### Table of lattice parameter a, elastic constant C11, density and minimum optical phonon frequency for crystals with the antifluorite structure

For each of 14 crystals with the antifluorite structure, the table gives the lattice parameter a, elastic constant C11, density and minimum optical phonon frequency as calculated with PET-OMAD-S in UPET 0.3.1.

| crystal | a (Å) | C11 (GPa) | density (g/cm³) | min. optical phonon at Γ (cm⁻¹) |
|---|---|---|---|---|
| K2Se | 7.61 | 27.57 | 2.367 | 115.8 |
| K2O | 6.33 | 63.06 | 2.464 | 153.3 |
| Li2Se | 5.95 | 63.38 | 2.932 | 280.1 |
| Rb2S | 7.67 | 31.73 | 2.985 | 79.8 |
| Rb2Se | 7.95 | 23.20 | 3.302 | 77.2 |
| Li2Te | 6.45 | 43.75 | 3.506 | 252.5 |
| K2Pt | 7.48 | 31.46 | 4.337 | 95.9 |
| Al2Pd | 5.89 | 170.66 | 5.214 | 244.7 |
| Cd2Si | 6.36 | 83.53 | 6.521 | 104.2 |
| In2Cd | 6.83 | 45.09 | 7.132 | 88.5 |
| Zn2Pb | 6.49 | 45.62 | 8.210 | 99.6 |
| Ga2Au | 6.08 | 92.97 | 9.939 | 140.5 |
| In2Au | 6.54 | 85.27 | 10.134 | 115.2 |
| Ir2P | 5.54 | 574.03 | 16.267 | 182.1 |

Where the minimum optical phonon frequency is higher, the lattice parameter a is mostly smaller. An exception to this is K2Se. Its minimum optical phonon frequency (115.8 cm⁻¹) is higher than that of Zn2Pb (99.6 cm⁻¹), yet its lattice parameter a (7.61 Å) is larger than the 6.49 Å of Zn2Pb. The minimum optical phonon frequency is highest for Li2Se (280.1 cm⁻¹) and lowest for Rb2Se (77.2 cm⁻¹).